**Density, mean nearest-neighbour distance, transverse speed of sound and shear modulus of crystals of two elements**

We used the unnamed code with HSE06 to calculate the density, mean nearest-neighbour distance, transverse speed of sound and shear modulus of 17 crystals of two elements. The table shows what came out.

```
crystal     structure  density (g/cm³)  mean nearest-neighbour distance (Å)  transverse speed of sound (km/s)  shear modulus (GPa)
Be2C     antifluorite              2.5                               1.8646                             9.965                248.1
IrW              Pmma             21.2                               2.7110                             3.087                202.2
CO2             I-42d              3.2                               1.3828                             6.602                140.7
Ni2Mo            Immm              9.9                               2.5122                             3.312                109.0
VNi2             Immm              8.5                               2.4859                             3.266                 90.3
Cu2Ir       CdI2 type             13.8                               2.5788                             2.553                 89.8
CoSn           P6/mmm              9.0                               2.5704                             3.109                 87.2
TiAl           P4/mmm              3.9                               2.8127                             4.672                 84.7
Y2O3             Pnma              5.9                               2.2575                             3.530                 73.4
PtGe2            Pnnm             10.8                               2.5041                             2.450                 64.5
Cu7Ge           Fm-3m              8.7                               2.5919                             2.487                 54.0
NiSi             Pnma              6.1                               2.2584                             2.951                 53.2
MgO          wurtzite              2.8                               1.9712                             4.200                 50.0
PdPb        NiAs type             11.9                               2.8040                             1.357                 21.9
CdTe              R3m              5.6                               2.8414                             1.607                 14.6
K2O      antifluorite              2.4                               2.7695                             2.435                 14.2
Rb2O     antifluorite              4.0                               2.9331                             1.522                  9.2
```

Looking at the shear modulus, the two ends are Be2C (248.1 GPa) and Rb2O (9.2 GPa). Most of the time, the crystals whose transverse speed of sound is higher are also the ones whose shear modulus is higher. MgO and Cu2Ir depart from this pattern. The transverse speed of sound is higher for MgO (4.200 km/s) than for Cu2Ir (2.553 km/s), yet the shear modulus of MgO, at 50.0 GPa, is lower than the 89.8 GPa found for Cu2Ir. The transverse speed of sound is almost the same for IrW (3.087 km/s) and CoSn (3.109 km/s), while the shear modulus differs clearly: 202.2 GPa against 87.2 GPa.